The table below lists the change in volume per atom and distance to the site's neighbours of 14 point defects in crystals that contain selenium, as calculated with PBE+D3(BJ) in GPAW 26.7.0.

```
crystal,crystal structure,defect,change in volume (%),mean distance to neighbours (Å)
Mo4Se5S3,P3m1,"As-doped, cell of 36 atoms",-0.3,2.55
W2Se3S,P3m1,25% Bi,6.7,2.97
Ga4TeSe3,P3m1,"Cl-doped, cell of 32 atoms",0.1,2.59
TiSn3Se8,P-3m1,"In-doped, cell of 36 atoms",-1.2,2.73
HfSe2,CdI2 type,"As-doped, −0.75% biaxial strain in the (0001) plane, cell of 27 atoms",-1.2,2.65
Ta3NbSe8,P-6m2,4.17% I,1.7,2.81
Sn4Se7S,P3m1,"I-doped, cell of 36 atoms",2.4,3.08
GaIn3TeSe3,P3m1,16.7% Si,-1.9,2.50
WSe2,P6_3/mmc,"Te-doped, cell of 24 atoms",1.5,2.70
Mo4TeSe5S2,P3m1,6.67% Cl,-0.4,2.50
Mo2Se3S,P3m1,"Bi-doped, cell of 24 atoms",4.4,2.80
Ga8Se5S3,Cm,"Br-doped, cell of 32 atoms",1.5,2.71
TiMoSe4,P-6m2,25% As,-1.4,2.53
MoSeS,P-3m1,8.33% Bi,2.9,2.79
```

The two properties tend to move together: where the distance to the site's neighbours is larger, the change in volume per atom is usually larger too. Not every pair fits the tendency. The distance to the site's neighbours of In-doped TiSn3Se8 (2.73 Å) is larger than that of Cl-doped Ga4TeSe3 (2.59 Å), but the change in volume per atom of In-doped TiSn3Se8, -1.2 %, is smaller than the 0.1 % found for Cl-doped Ga4TeSe3. A mean distance to the site's neighbours of 2.53 Å is found for the 3 crystals that contain tellurium, and one of 2.76 Å for the remaining crystals.